Below you will find 7 crystals of space group I4_1md that contain oxygen. Their lattice parameter c and density were calculated with rigid-ion Morse, and LAMMPS was the program used.

```
crystal   c (Å)  density (g/cm³)
ZrSnO4   6.4149            6.113
GeSnO4   6.0544            6.612
SiGeO4   5.6226            5.125
TiGeO4   5.8845            5.143
TiSnO4   6.1732            5.684
SnSiO4   5.9276            5.715
TiSiO4   5.7460            4.109
```

One trend stands out: when the density is higher, the lattice parameter c is in most cases larger too. Looking closely, GeSnO4 and ZrSnO4 do not fit the pattern. The density is 6.612 g/cm³ for GeSnO4 and 6.113 g/cm³ for ZrSnO4, while the lattice parameter c is 6.0544 Å for GeSnO4 and 6.4149 Å for ZrSnO4, so the lattice parameter c of GeSnO4 is smaller. A clear trend appears in TiSiO4 4.109 g/cm³, TiGeO4 5.143 g/cm³, TiSnO4 5.684 g/cm³. Going down the group for the one element that changes, the density goes up at every step.